This screening covers 15 point defects in crystals that contain tantalum. For each crystal, the substitution energy, density of states near the Fermi level, distance to the site's neighbours and change in volume per atom were computed at the HSE06 level using the unnamed plane-wave code.

| crystal | crystal structure | defect | substitution energy (eV) | DOS within 0.4 eV of the Fermi level (states/eV per atom) | mean distance to neighbours (Å) | change in volume (%) |
|---|---|---|---|---|---|---|
| TaV2 | cubic Laves | Ti-doped, cell of 24 atoms | 0.913 | 1.062 | 2.58 | 0.93 |
| TaCo3 | Cu3Au type | Hf-doped, cell of 32 atoms | −0.059 | 0.338 | 2.57 | 0.74 |
| TaAlCo2 | Heusler | Ir-doped, cell of 32 atoms | −1.200 | 0.164 | 2.63 | 1.32 |
| TaNb2SiC4 | P3m1 | B-doped, cell of 32 atoms | 0.611 | 0.302 | 2.13 | 0.73 |
| Sr6TaO8 | Fm-3m | Na-doped, cell of 30 atoms | −0.100 | 0.143 | 2.61 | −2.21 |
| Ba2NaTa3O9 | P-3m1 | N-doped, cell of 30 atoms | 2.315 | 0.158 | 1.94 | 0.30 |
| Ta2Si | I4/mcm | Pt-doped, cell of 24 atoms | 0.276 | 0.430 | 2.64 | 1.41 |
| Ta15W | Pm-3m | Zr-doped, cell of 32 atoms | 0.586 | 1.059 | 2.95 | 0.77 |
| TaMoN | P4/nmm | Nb-doped, cell of 24 atoms | −0.051 | 0.216 | 2.22 | 0.01 |
| Y4TaN5 | I4 | O-doped, cell of 40 atoms | −2.129 | 0.189 | 2.43 | −0.59 |
| TaN | WC type | Mo-doped, cell of 36 atoms | 1.862 | 0.065 | 2.21 | −0.46 |
| Ta3Au | Pm-3n | Ag-doped, cell of 32 atoms | 1.324 | 0.891 | 2.91 | 0.13 |
| TaAl3 | I4/mmm | Hg-doped, cell of 36 atoms | 1.482 | 0.158 | 2.86 | 1.32 |
| Ta | bcc | Cr-doped, cell of 32 atoms | 1.189 | 0.992 | 2.73 | −1.13 |
| TaGe2 | P6_222 | Bi-doped, cell of 27 atoms | 2.142 | 0.260 | 2.89 | 2.68 |

Of all crystals listed, N-doped Ba2NaTa3O9 has the highest substitution energy (2.315 eV). O-doped Y4TaN5 has the lowest substitution energy (−2.129 eV). Within this set, the substitution energy does not follow the change in volume per atom in any evident way.

The defect energies refer to neutral defects. Atoms are taken from or given to the pure elements.